The table lists 21 films with (100) faces with their surface energy and mean nearest-neighbour distance. Every value comes from my PET-OMat-S calculations in UPET.

```
crystal        crystal structure    film  surface energy (J/m²)  mean nearest-neighbour distance (Å)
HfVO4(100)                  Cmmm  13.1 Å                    0.7                                1.923
CrSnO4(100)                 Cmmm  13.0 Å                    1.0                                1.941
WSnO4(100)                  Cmmm  10.2 Å                    1.9                                1.973
Ti2Mo2CN(100)              I-4m2   8.4 Å                    1.8                                2.017
CoW2B2(100)                 Immm   6.3 Å                    3.9                                2.044
Ga2AsN(100)               Pmn2_1   5.4 Å                    0.6                                2.064
ScIn2N3(100)              Cmc2_1  16.0 Å                    1.3                                2.115
CrP(100)                    Pnma  10.6 Å                    2.5                                2.322
CoWSi(100)                  Pnma   9.0 Å                    3.2                                2.337
FeCo8(100)                I4/mmm   3.7 Å                    2.5                                2.338
TiNiSi2(100)              Pmn2_1   3.8 Å                    1.4                                2.368
Fe3Ni2(100)                 C2/m  11.6 Å                    2.2                                2.382
PdSe2(100)                  Pa-3   9.3 Å                    0.2                                2.472
HfNiGe2(100)              Pmn2_1   3.9 Å                    1.1                                2.479
TaNi3(100)                  Pmmn   8.5 Å                    2.3                                2.510
WMoSi4(100)                 C2/m   7.8 Å                    2.2                                2.547
CaSi(100)                   Cmcm   9.0 Å                    0.9                                2.720
CsAuBr3(100)              I4/mmm   4.0 Å                    0.1                                2.721
ZrGa3(100)                I4/mmm  10.0 Å                    1.2                                2.750
Au3Pd2(100)                 C2/m  12.1 Å                    1.2                                2.800
Hf4CdPt(100)                C2/m  16.9 Å                    2.1                                2.867
```

Of all the crystals here, Hf4CdPt(100) has the largest mean nearest-neighbour distance, 2.867 Å, and HfVO4(100) the smallest mean nearest-neighbour distance, 1.923 Å. I looked for a trend between mean nearest-neighbour distance and surface energy, but the values look scattered. Take CoWSi(100) and TiNiSi2(100): the mean nearest-neighbour distance hardly differs (2.337 Å against 2.368 Å), while the surface energy goes from 3.2 J/m² to 1.4 J/m².